## Calculated ionisation energy, electron affinity and minimum direct gap of films with (110) faces

For 8 films with (110) faces, we calculated ionisation energy, electron affinity and minimum direct gap with rSCAN, using GPAW 26.7.0. The results are given in the following table. Before these calculations, all structures were relaxed with r2SCAN.

| crystal | crystal structure | film | ionisation energy (eV) | electron affinity (eV) | minimum direct gap (eV) |
|---|---|---|---|---|---|
| NaLiSiH6(110) | F-43m | 5.0 Å | 5.220 | 2.6 | 2.74 |
| SnC(110) | zinc blende | 8.9 Å, H-capped | 4.700 | 2.6 | 2.07 |
| AgGaS2(110) | I-42d | 12.0 Å | 6.301 | 4.3 | 2.05 |
| GaP(110) | zinc blende | 9.7 Å | 5.665 | 4.4 | 1.92 |
| AlAs(110) | zinc blende | 10.1 Å | 5.659 | 4.5 | 1.59 |
| Al3SbAs2(110) | – | 12 Å, Sb at the surface | 5.003 | 4.3 | 1.23 |
| HgSe(110) | zinc blende | 6.5 Å | 5.576 | 4.6 | 0.95 |
| Al3As2N(110) | – | 12 Å, N at the surface | 4.784 | 4.6 | 0.22 |

No clear connection between the electron affinity and the ionisation energy can be seen in these data. The ionisation energy ranges from 4.700 eV for SnC(110) to 6.301 eV for AgGaS2(110).